### The maximum zone-centre phonon frequency without LO shift, bulk modulus and Poisson's ratio of crystals that contain nitrogen as calculated

Calculations with PBEsol in SIESTA supply the maximum zone-centre phonon frequency without LO shift, bulk modulus and Poisson's ratio of 12 crystals that contain nitrogen, and the table collects the results.

```
crystal           max. phonon at Γ, no LO shift (cm⁻¹)  bulk modulus (GPa)  Poisson's ratio
WN (WC type)                                     486.3              409.01            0.303
NbN (NiAs type)                                  663.7              335.23            0.245
Zr2CN (P4/mmm)                                   524.7              254.05            0.205
Sc2AlInN4 (C2/m)                                 646.6              204.32            0.236
ScInN2 (P4/mmm)                                  514.8              188.18            0.238
ScN (P6_3/mmc)                                   506.4              170.34            0.319
YGaN2 (P3m1)                                     621.2              127.99            0.367
Mg3BN3 (P4/mmm)                                 1740.5              119.89            0.306
Ti2N2O (Cmc2_1)                                  882.5               92.24            0.395
In5As2N3 (I-4m2)                                 465.5               86.03            0.358
BiCN2F (Cmcm)                                   2000.8               73.41            0.278
NaN3 (R-3m)                                     2144.7               28.44            0.403
```

Of all the crystals in the table, NaN3 has the highest Poisson's ratio, at 0.403, whereas Zr2CN has the lowest Poisson's ratio, at 0.205. Crystals with a higher bulk modulus tend to have a lower Poisson's ratio, although this is a tendency rather than a strict rule. YGaN2 and BiCN2F run against this tendency. YGaN2 has the higher bulk modulus (127.99 GPa against 73.41 GPa), while its Poisson's ratio of 0.367 is higher than the 0.278 of BiCN2F. Another case runs against the tendency too. The bulk modulus of WN is higher than that of Sc2AlInN4, 409.01 GPa as against 204.32 GPa, but WN shows a higher Poisson's ratio, 0.303 as opposed to 0.236.